The density of states near the Fermi level and maximum shift of a host atom of carbon interstitials in crystals that contain silicon

Below you will find 8 carbon interstitials in crystals that contain silicon, each with its density of states near the Fermi level and maximum shift of a host atom. These numbers were calculated, not measured: the method is PBEsol, and the program is VASP.

```
crystal   crystal structure                            defect  DOS within 0.4 eV of the Fermi level (states/eV per atom)  max. shift of a host atom (Å)
Ti2SiGe               P-6m2  C interstitial, cell of 37 atoms                                                       0.61                          0.135
YSi2                 P6/mmm  C interstitial, cell of 25 atoms                                                       0.46                          0.129
La2Al3Si              P-6m2  C interstitial, cell of 25 atoms                                                       0.46                          0.173
TiSi                   Pnma  C interstitial, cell of 33 atoms                                                       0.44                          0.171
NiSi                  P2_13  C interstitial, cell of 33 atoms                                                       0.34                          0.539
NiSi2              fluorite  C interstitial, cell of 25 atoms                                                       0.28                          0.456
CoNi3Si8               Pmmm  C interstitial, cell of 25 atoms                                                       0.23                          0.554
Si3C                  P-4m2  C interstitial, cell of 33 atoms                                                       0.17                          0.677
```

The largest maximum shift of a host atom belongs to the C interstitial in Si3C (0.677 Å), and the smallest to the C interstitial in YSi2 (0.129 Å). Crystals with a larger maximum shift of a host atom mostly have a lower density of states near the Fermi level. The trend is not followed by the C interstitial in Ti2SiGe and the C interstitial in YSi2. The maximum shift of a host atom of the C interstitial in Ti2SiGe is larger (0.135 Å, against 0.129 Å for the C interstitial in YSi2), while the density of states near the Fermi level of the C interstitial in Ti2SiGe, at 0.61 states/eV per atom, is higher than the 0.46 states/eV per atom of the C interstitial in YSi2. The crystals that contain nickel, 3 in all, have a mean maximum shift of a host atom of 0.516 Å, while the other crystals have a mean of 0.257 Å.